Calculated distance to the site's neighbours and change in volume per atom for point defects in crystals that contain tantalum

This entry lists 12 point defects in crystals that contain tantalum together with their distance to the site's neighbours and change in volume per atom, which I obtained from r2SCAN calculations in the unnamed code.

```
crystal,crystal structure,defect,mean distance to neighbours (Å),change in volume (%)
NaLiTaNbO6,R3,"Ni-doped, cell of 40 atoms",2.14,0.0
TaNb3C3,R3m,"V-doped, cell of 28 atoms",2.02,-1.0
TaPbSe2,P-6m2,11.1% W,2.56,-0.3
Ta2VO6,P4_2/mnm,"Sb-doped, cell of 36 atoms",2.21,1.0
Ca2Ta2O7,Fd-3m,"Se-doped, cell of 44 atoms",2.42,3.5
TaWC,P3m1,"B-doped, cell of 27 atoms",2.18,0.4
Ta2SiGe,Pmm2,"Sn-doped, cell of 32 atoms",2.96,1.4
TaV2,cubic Laves,"Sc-doped, cell of 24 atoms",3.04,1.3
Ti3Ta3Al2C4,P3m1,"Nb-doped, cell of 48 atoms",2.14,0.2
TaNb2N3,P-6m2,16.7% O,2.29,0.6
TaVC2,R-3m,"Zr-doped, cell of 28 atoms",2.25,1.1
Ta2W2CN3,Cmm2,"Nb-doped, cell of 32 atoms",2.23,0.4
```

There is a tendency for the change in volume per atom to be larger in crystals whose distance to the site's neighbours is larger, but it does not hold for every pair. Compare TaPbSe2 with 11.1% W with Sb-doped Ta2VO6: the first has the larger distance to the site's neighbours (2.56 Å against 2.21 Å) and still the smaller change in volume per atom (-0.3 % against 1.0 %). Of all entries, Sc-doped TaV2 comes out with the largest distance to the site's neighbours (3.04 Å), while V-doped TaNb3C3 has the smallest (2.02 Å). For the 5 entries that contain carbon, the mean distance to the site's neighbours comes to 2.16 Å, compared with 2.52 Å for all others.